# Calculated electron affinity and surface energy for films with (110) faces

The table below gives the electron affinity and surface energy for 9 films with (110) faces. All numbers come from PBE calculations run in CP2K.

```
crystal	crystal structure	film	electron affinity (eV)	surface energy (J/m²)
Na2BrF(110)	P4/mmm	8.4 Å	2.1	-0.043
CsI(110)	rock salt	8.3 Å	1.7	0.157
KAg3Se2(110)	C2/m	8.5 Å	3.2	0.174
ZrGeTe4(110)	Cmc2_1	3.8 Å	3.8	0.341
Sb4Te3Se3(110)	C2/m	3.5 Å	4.9	0.358
InP(110)	zinc blende	12.6 Å	4.3	0.588
Mg3ZnO4(110)	P4/mmm	4.3 Å	2.6	0.823
SiGeO4(110)	C222_1	10.2 Å	4.7	1.003
BAs(110)	zinc blende	6.8 Å	4.6	1.445
```

- In most cases, a larger electron affinity goes with a higher surface energy.
- Comparing ZrGeTe4(110) and Mg3ZnO4(110) shows an exception. The electron affinity is larger for ZrGeTe4(110) (3.8 eV) than for Mg3ZnO4(110) (2.6 eV). The surface energy, however, is lower for ZrGeTe4(110) (0.341 J/m²) than for Mg3ZnO4(110) (0.823 J/m²).
- The table spans values of the electron affinity from 1.7 eV to 4.9 eV. The top value is found for Sb4Te3Se3(110). The bottom value is found for CsI(110).